The table below gives elastic constant C13 and elastic constant C44 for 7 crystals of space group I4/mcm, calculated with SevenNet-0 using SevenNet. No calculation went into the mean atomic mass. It is derived from the formula of each crystal.

| crystal | mean atomic mass (u) | C13 (GPa) | C44 (GPa) |
|---|---|---|---|
| KBa4Bi3O | 137 | 14.97 | 12.1 |
| Ta2Co | 140 | 201.55 | 38.0 |
| In2Co | 96 | 44.20 | 17.2 |
| Ir3Ge | 162 | 243.50 | 53.6 |
| Cs3MgBr5 | 91 | 6.35 | 4.8 |
| Na2Zn | 37 | 15.41 | 7.8 |
| Hf2Co | 139 | 104.11 | 4.8 |

Across the table, a higher elastic constant C13 tends to go with a higher elastic constant C44. Hf2Co and KBa4Bi3O are an example where the tendency fails: the elastic constant C13 of Hf2Co is higher (104.11 GPa against 14.97 GPa), and still its elastic constant C44, 4.8 GPa, is lower than the 12.1 GPa found for KBa4Bi3O.